## Crystals of three elements compared by effective electron mass and band gap

For 7 crystals of three elements, we calculated the effective electron mass and band gap with r2SCAN+rVV10, using VASP 6.6.1, and collect the results here. The structures had been relaxed beforehand with PBEsol. The mean atomic mass column is taken from the formulas rather than computed.

```
crystal  structure  mean atomic mass (u)  electron mass (mₑ)  band gap (eV)
Li2GeS3         Cc                 30.45                1.12            2.9
ScBiO3          Cc                 60.39                0.51            3.0
Si3GeO8         C2                 23.74                0.56            5.4
KInTe2      I4/mcm                102.28                0.27            1.3
Cu2IBr         R3m                 83.47                0.19            1.0
HfSnSe4        I-4                102.18                0.57            1.2
YInO3          R32                 50.34                0.34            3.2
```

On the whole, entries whose band gap is larger show a lower mean atomic mass. Despite a band gap of 1.3 eV, larger than the 1.0 eV of Cu2IBr, KInTe2 has a mean atomic mass of 102.28 u, which is higher than the 83.47 u of Cu2IBr.